### Distance to the site's neighbours and change in volume per atom of nitrogen-doped crystals that contain oxygen

The table below lists the distance to the site's neighbours and change in volume per atom of 12 nitrogen-doped crystals that contain oxygen, all calculated with SevenNet-0+D3(BJ) in SevenNet.

```json
[
  {"crystal": "PbO2", "crystal structure": "Pbcn", "defect": "N-doped, cell of 24 atoms", "mean distance to neighbours (Å)": 2.263, "change in volume (%)": 0.157},
  {"crystal": "Mg2ZnO3", "crystal structure": "Immm", "defect": "N-doped, cell of 30 atoms", "mean distance to neighbours (Å)": 2.108, "change in volume (%)": 0.644},
  {"crystal": "Mg2Zn3O5", "crystal structure": "C2/m", "defect": "N-doped, cell of 30 atoms", "mean distance to neighbours (Å)": 2.103, "change in volume (%)": 0.129},
  {"crystal": "BiSbO4", "crystal structure": "Cmmm", "defect": "N-doped, cell of 24 atoms", "mean distance to neighbours (Å)": 2.016, "change in volume (%)": -0.716},
  {"crystal": "ScTa2AlO8", "crystal structure": "Imm2", "defect": "N-doped, cell of 36 atoms", "mean distance to neighbours (Å)": 1.998, "change in volume (%)": 0.672},
  {"crystal": "Na2GaCoO4", "crystal structure": "C2/m", "defect": "N-doped, cell of 32 atoms", "mean distance to neighbours (Å)": 1.971, "change in volume (%)": 2.986},
  {"crystal": "TiO2", "crystal structure": "P4_2/mnm", "defect": "N-doped, cell of 24 atoms", "mean distance to neighbours (Å)": 1.923, "change in volume (%)": 0.728},
  {"crystal": "SrTiO3", "crystal structure": "cubic perovskite", "defect": "N-doped, cell of 40 atoms", "mean distance to neighbours (Å)": 1.908, "change in volume (%)": 0.645},
  {"crystal": "ZrHf2TiO8", "crystal structure": "P-42m", "defect": "N-doped, cell of 24 atoms", "mean distance to neighbours (Å)": 1.892, "change in volume (%)": 0.308},
  {"crystal": "SiO2", "crystal structure": "P4_2/mnm", "defect": "N-doped, cell of 24 atoms", "mean distance to neighbours (Å)": 1.821, "change in volume (%)": 0.313},
  {"crystal": "Na4SeSO8", "crystal structure": "F222", "defect": "N-doped, cell of 28 atoms", "mean distance to neighbours (Å)": 1.731, "change in volume (%)": 1.365},
  {"crystal": "CrO3", "crystal structure": "Ama2", "defect": "N-doped, cell of 32 atoms", "mean distance to neighbours (Å)": 1.551, "change in volume (%)": -0.889}
]
```

Knowing the distance to the site's neighbours of a crystal in this set tells you little about its change in volume per atom. A similar distance to the site's neighbours does not guarantee a similar change in volume per atom. For N-doped ScTa2AlO8 the values are 1.998 Å and 0.672 %, for N-doped Na2GaCoO4 they are 1.971 Å and 2.986 %.